Ionisation energy, electron affinity and band gap of films that contain nitrogen

The 12 films that contain nitrogen in the following table were each treated with LDA in VASP, and the table shows the calculated ionisation energy, electron affinity and band gap. Before these calculations, all structures were relaxed using PBEsol.

```
crystal            crystal structure                    film  ionisation energy (eV)  electron affinity (eV)  band gap (eV)
Si2N2O(010)                   Cmc2_1                   8.3 Å                    6.83                    3.88           2.95
NaPN2(110)                     I-42d                  10.5 Å                    5.50                    2.61           2.89
AlGaPN(11-20)                   P3m1                   3.5 Å                    5.84                    3.39           2.45
ScAlN2(11-20)                   P3m1                   6.7 Å                    4.71                    2.46           2.25
AlNO4(100)                      P2_1                   7.8 Å                    8.29                    6.15           2.14
Sc2Al3GaN6(10-10)                  –  9 Å, Sc at the surface                    4.14                    2.04           2.09
Al5GaN6(10-10)                  P31m                   4.7 Å                    5.70                    3.77           1.93
GaN(10-10)                  wurtzite                  13.8 Å                    6.06                    4.41           1.65
ScAl2InN4(11-20)                P3m1                   8.3 Å                    5.09                    3.68           1.40
Si3N4(0001)                   P6_3/m                   4.4 Å                    6.11                    4.86           1.24
Sc2InN3(110)                  I4/mmm                   4.5 Å                    4.32                    3.32           1.00
GaAgBrN(11-20)                   R3m                  10.0 Å                    6.46                    5.80           0.66
```

On the whole, the electron affinity is larger where the ionisation energy is higher. Compare Si2N2O(010) with Si3N4(0001): Si2N2O(010) has the higher ionisation energy (6.83 eV against 6.11 eV) but the smaller electron affinity (3.88 eV against 4.86 eV). Averaged over the 4 crystals that contain scandium, the ionisation energy is 4.56 eV. The remaining crystals average 6.35 eV.